This page collects the densities of 15 crystals of two elements, as calculated with LDA in ABINIT 10.8.3. No calculation is needed for the mean atomic mass, which is fixed by the chemical formula.

| crystal | density (g/cm³) | mean atomic mass (u) |
|---|---|---|
| HfAu (P4/nmm) | 17.2 | 188 |
| TaV (CsCl type) | 13.0 | 116 |
| HfCd (P4/nmm) | 12.2 | 145 |
| PtSi2 (fluorite) | 8.9 | 84 |
| LiPd (CsCl type) | 7.8 | 57 |
| BaO (rock salt) | 6.3 | 77 |
| SrTe (rock salt) | 5.1 | 108 |
| Al2Cu (I4/mcm) | 4.7 | 39 |
| CaGe2 (R-3m) | 4.5 | 62 |
| YSi2 (P6/mmm) | 4.4 | 48 |
| SrBr2 (fluorite) | 4.4 | 82 |
| CaGa2 (R-3m) | 4.4 | 60 |
| Al2O3 (R-3c) | 4.1 | 20 |
| Na2Se (antifluorite) | 2.8 | 42 |
| LiH (rock salt) | 0.9 | 4 |

Broadly speaking, crystals whose mean atomic mass is higher mostly have a higher density too. Comparing SrBr2 and LiPd shows an exception. The mean atomic mass is higher for SrBr2 (82 u) than for LiPd (57 u). The density, however, is lower for SrBr2 (4.4 g/cm³) than for LiPd (7.8 g/cm³). Why is SrBr2 less dense than LiPd when its atoms are heavier? Its volume per atom is 31.0 Å³, against 12.1 Å³ for LiPd, and that is what decides it. Likewise, CaGa2 and Al2Cu do not follow the trend. The mean atomic mass of CaGa2 is higher, at 60 u against 39 u for Al2Cu, yet the density of CaGa2, 4.4 g/cm³, is lower than that of Al2Cu, 4.7 g/cm³. CaGa2 is less dense than Al2Cu despite its heavier atoms. This is because each atom occupies more space: 22.7 Å³ against 14.0 Å³. The density ranges from 0.9 g/cm³ for LiH up to 17.2 g/cm³ for HfAu.